The following table gives calculated band gap and mean nearest-neighbour distance for 9 crystals of four elements. The calculations used r2SCAN and were carried out in VASP 6.6.1.

| crystal | structure | band gap (eV) | mean nearest-neighbour distance (Å) |
|---|---|---|---|
| ZrTi2WC4 | R-3m | 0.00 | 2.20 |
| Ti3Pt3Si2Ge | P-62m | 0.00 | 2.50 |
| TaGeSnC | Pmm2 | 0.00 | 2.25 |
| HfCoNiSi2 | P4/nmm | 0.00 | 2.36 |
| SrGe2PbO6 | P4/mmm | 0.29 | 2.07 |
| Cs2Tl2Br3Cl3 | Fmm2 | 0.86 | 2.96 |
| CsRbIn2Cl6 | F-43m | 1.73 | 2.84 |
| MgCd2TeS2 | Cc | 1.79 | 2.55 |
| Al3In2B3N8 | Pm | 2.38 | 1.73 |

In this table, band gap and mean nearest-neighbour distance show no clear relation to each other. Of the crystals listed, Cs2Tl2Br3Cl3 has the largest mean nearest-neighbour distance (2.96 Å) and Al3In2B3N8 has the smallest mean nearest-neighbour distance (1.73 Å).